## A table of maximum gap near the Fermi level and maximum shift of a host atom for nitrogen vacancies

The table below collects the maximum gap near the Fermi level and maximum shift of a host atom for 14 nitrogen vacancies, computed with PBE in VASP.

```
crystal      crystal structure                                                                defect  max. gap near the Fermi level (eV)  max. shift of a host atom (Å)
Si2Ge3SnN8                  Pm                             N vacancy (site 2 of 8), cell of 27 atoms                                0.76                          0.461
AlIn3N4                     Pm                             N vacancy (site 3 of 4), cell of 31 atoms                                1.34                          0.343
Al3Ga2In3N8               P3m1                   N vacancy (next to 1 Ga and 3 In), cell of 47 atoms                                0.34                          0.323
Al2Ga3InN6                  Cm             N vacancy (next to 1 Al, 1 Ga and 2 In), cell of 35 atoms                                2.19                          0.247
Al2GaIn3N6                P3m1                   N vacancy (next to 1 Ga and 3 In), cell of 35 atoms                                0.41                          0.210
Si2GeN4                     P1                            N vacancy (site 6 of 16), cell of 27 atoms                                1.25                          0.197
SiGe5N8                    I-4                            N vacancy (next to 3 Ge), cell of 27 atoms                                0.59                          0.189
ScInN2                    R-3m                                           N vacancy, cell of 27 atoms                                1.49                          0.130
ScAlN2                    C2/m  N vacancy, +1% biaxial strain in the (11-20) plane, cell of 35 atoms                                0.32                          0.100
AlGa4InN6                 P3m1                             N vacancy (site 2 of 6), cell of 35 atoms                                0.95                          0.083
Y2ScAlN4                  R-3m                    N vacancy (next to 3 Sc and 3 Y), cell of 31 atoms                                0.38                          0.076
Al6GaBN8                 P-42m                   N vacancy (next to 3 Al and 1 Ga), cell of 31 atoms                                1.73                          0.066
Sc4AlN5                   R-3m                             N vacancy (site 2 of 3), cell of 39 atoms                                0.24                          0.062
Si3Ge2SnN8                  Pm                             N vacancy (site 8 of 8), cell of 27 atoms                                1.54                          0.043
```

- Nothing in the table has a maximum shift of a host atom above that of the N vacancy in Si2Ge3SnN8, 0.461 Å, or below that of the N vacancy in Si3Ge2SnN8, 0.043 Å.
- Knowing the maximum gap near the Fermi level of one of these crystals wouldn't let us guess its maximum shift of a host atom with any confidence.
- The 4 crystals that contain scandium have a mean maximum shift of a host atom of 0.092 Å, and the rest a mean of 0.216 Å.